# Results for crystals of the CsCl type: elastic constant C11, Drude plasma energy, maximum zone-centre phonon frequency without LO shift and lattice parameter a

The table lists the elastic constant C11, Drude plasma energy, maximum zone-centre phonon frequency without LO shift and lattice parameter a of 12 crystals of the CsCl type, which we calculate with PBEsol in Quantum ESPRESSO.

| crystal | C11 (GPa) | Drude plasma energy (eV) | max. phonon at Γ, no LO shift (cm⁻¹) | a (Å) |
|---|---|---|---|---|
| RuSi | 543 | 5.652 | 236.1 | 2.91 |
| TiRu | 446 | 4.969 | 229.4 | 3.04 |
| TaMo | 413 | 8.175 | 229.6 | 3.19 |
| VCr | 407 | 7.503 | 323.9 | 2.88 |
| HfRu | 405 | 4.432 | 171.1 | 3.21 |
| ZrRu | 357 | 4.938 | 189.9 | 3.23 |
| BeNi | 272 | 6.533 | 501.6 | 2.58 |
| CuPd | 214 | 5.992 | 224.7 | 2.96 |
| YRh | 166 | 4.278 | 146.0 | 3.38 |
| AlCu | 123 | 7.473 | 255.8 | 2.95 |
| ScAl | 98 | 3.473 | 290.8 | 3.34 |
| LaAg | 67 | 5.244 | 103.4 | 3.75 |

- ScAl gives the lowest Drude plasma energy we find in this table, 3.473 eV, while TaMo gives the highest Drude plasma energy, 8.175 eV.
- Sorting the rows by lattice parameter a shows that the Drude plasma energy mostly drops along the way, so a larger lattice parameter a tends to mean a lower Drude plasma energy.
- TaMo and RuSi go against this tendency. The lattice parameter a of TaMo is larger (3.19 Å against 2.91 Å), yet its Drude plasma energy is higher (8.175 eV against 5.652 eV).
- With one element moving down its group, the Drude plasma energy falls each time, as the series TiRu 4.969 eV, ZrRu 4.938 eV, HfRu 4.432 eV shows.
- With almost equal lattice parameter a, 3.19 Å for TaMo and 3.23 Å for ZrRu, the two crystals still differ clearly in Drude plasma energy (8.175 eV and 4.938 eV).